# Table: effective electron mass and minimum direct gap of crystals of four elements

I've put the effective electron mass and minimum direct gap of 13 crystals of four elements into the table below. The figures come from LDA calculations run in CP2K. The structures had already been relaxed with r2SCAN before any of these calculations. The mean atomic masses come straight from the chemical formulae rather than from the calculations.

\begin{tabular}{lrrrr}
\hline
crystal & structure & electron mass (mₑ) & minimum direct gap (eV) & mean atomic mass (u) \\
\hline
MgCd7Se2S6 & P3m1 & 0.09 & 0.54 & 72.6 \\
ZrSnPb2O6 & Pm & 0.47 & 2.35 & 72.0 \\
Zn6TeSe3S2 & Pm & 0.09 & 0.76 & 68.4 \\
Sc2AlIn3N6 & C2/m & 0.22 & 2.34 & 45.4 \\
Zn3CdTe2Se2 & Pm & 0.06 & 0.44 & 90.2 \\
ZrSi4GeN8 & I-4 & 0.55 & 2.50 & 27.7 \\
YSc2GaN4 & Cmmm & 0.21 & 0.40 & 38.1 \\
YScGa4N6 & Cm & 0.49 & 2.66 & 41.4 \\
Rb2AgBiCl6 & Fm-3m & 0.35 & 2.51 & 70.0 \\
LaAl2BiO6 & P4\_2/mcm & 0.43 & 2.80 & 49.8 \\
Al3Ga2In3N8 & Pm & 0.17 & 1.17 & 42.3 \\
YScIn2N4 & P4mm & 0.27 & 0.54 & 52.4 \\
Sc2GaInO6 & R3 & 0.43 & 3.22 & 37.0 \\
\hline
\end{tabular}

Sc2GaInO6 has the largest minimum direct gap in the table, at 3.22 eV, and YSc2GaN4 the smallest, at 0.40 eV. On the whole, crystals with a larger effective electron mass also have a larger minimum direct gap, though not without exceptions. ZrSi4GeN8 goes against this: its effective electron mass is larger than that of Sc2GaInO6 (0.55 mₑ against 0.43 mₑ), yet its minimum direct gap is smaller (2.50 eV against 3.22 eV). YSc2GaN4 is another exception: its effective electron mass is larger than that of MgCd7Se2S6 (0.21 mₑ against 0.09 mₑ), yet its minimum direct gap is smaller (0.40 eV against 0.54 eV).